The table lists 20 crystals that contain boron. For each one it gives the band gap and effective electron mass. All values were calculated with PBEsol in Quantum ESPRESSO.

| crystal | structure | band gap (eV) | electron mass (mₑ) |
|---|---|---|---|
| Al3BAs4 | Amm2 | 0.399 | 0.127 |
| AlBAsN | P3m1 | 0.343 | 0.257 |
| AlBSbP | P3m1 | 0.599 | 0.266 |
| B3SbAs2 | P3m1 | 0.625 | 0.304 |
| TlBO3 | R-3c | 0.744 | 0.325 |
| B4PN3 | P-43m | 1.528 | 0.347 |
| Ga3B3AsN5 | Cm | 0.564 | 0.395 |
| Sc2BN3 | P6_3mc | 2.270 | 0.404 |
| InTlB2O6 | R-3 | 1.617 | 0.440 |
| Al2B3N5 | R3m | 2.567 | 0.445 |
| AlB5N6 | R3 | 5.042 | 0.454 |
| Sc3Al3B2N8 | Pm | 1.943 | 0.459 |
| BaInBO3F2 | P-62c | 3.762 | 0.493 |
| AlB4N5 | R3m | 2.592 | 0.496 |
| GePbB2O6 | R-3 | 3.714 | 0.570 |
| Ba3Sn2B6O16 | P-1 | 2.925 | 0.719 |
| ScBSe3 | R-3c | 0.825 | 0.726 |
| AlB2BiO6 | C2 | 4.078 | 0.881 |
| NaLiB2H8 | Amm2 | 6.344 | 0.993 |
| ScBN2 | R3m | 2.462 | 1.275 |

NaLiB2H8 has the largest band gap in the table, at 6.344 eV. AlBAsN has the smallest, at 0.343 eV. The band gap and the effective electron mass tend to rise together. Where the band gap is larger, the effective electron mass is usually larger too. Not every crystal fits. AlB5N6 has a larger band gap than ScBN2, 5.042 eV against 2.462 eV. Yet its effective electron mass is smaller, 0.454 mₑ against 1.275 mₑ. A further case involves Al2B3N5 and ScBSe3. With a band gap of 2.567 eV, Al2B3N5 is ahead of ScBSe3, which has 0.825 eV. But the effective electron mass of Al2B3N5 comes to 0.445 mₑ, and that of ScBSe3 to 0.726 mₑ. So the effective electron mass of Al2B3N5 is smaller. Split the table in two. The 4 crystals that contain arsenic average 0.483 eV in band gap, the rest 2.688 eV.